We calculated the formation energy, volume per atom and density of 9 crystals that contain sodium with MACE-MPA-0 in MACE 0.3.16, and the results are listed below. Keep in mind that the mean atomic mass column is taken from the formula, not from the calculations.

\begin{tabular}{lrrrrr}
\hline
crystal & structure & formation energy (eV/atom) & volume per atom (Å³) & density (g/cm³) & mean atomic mass (u) \\
\hline
NaTaO3 & Pnma & -2.8139 & 12.154 & 6.88 & 50 \\
NaLiAl2O4 & Pc & -2.7712 & 11.859 & 2.59 & 18 \\
NaTaGeO5 & C2/c & -2.4662 & 13.502 & 5.48 & 45 \\
Na2TiO3 & Immm & -2.4237 & 10.991 & 3.57 & 24 \\
NaBiO2 & P6\_3/mmc & -1.2903 & 19.373 & 5.66 & 66 \\
Na3Li3Sb2 & P3m1 & -0.4688 & 24.557 & 2.82 & 42 \\
Na3P & P6\_3/mmc & -0.3470 & 23.471 & 1.77 & 25 \\
NaAlGe & P4/nmm & -0.2106 & 20.875 & 3.25 & 41 \\
NaAu4Bi2 & R-3m & -0.0716 & 23.099 & 12.62 & 176 \\
\hline
\end{tabular}

The volume per atom ranges from 10.991 Å³ for Na2TiO3 up to 24.557 Å³ for Na3Li3Sb2. The volume per atom and the formation energy mostly go up together in this table: a larger volume per atom usually comes with a higher formation energy. Not all crystals follow this pattern. The volume per atom is larger for NaTaO3 (12.154 Å³) than for Na2TiO3 (10.991 Å³), whereas the formation energy of NaTaO3 (−2.8139 eV/atom) is lower than that of Na2TiO3 (−2.4237 eV/atom).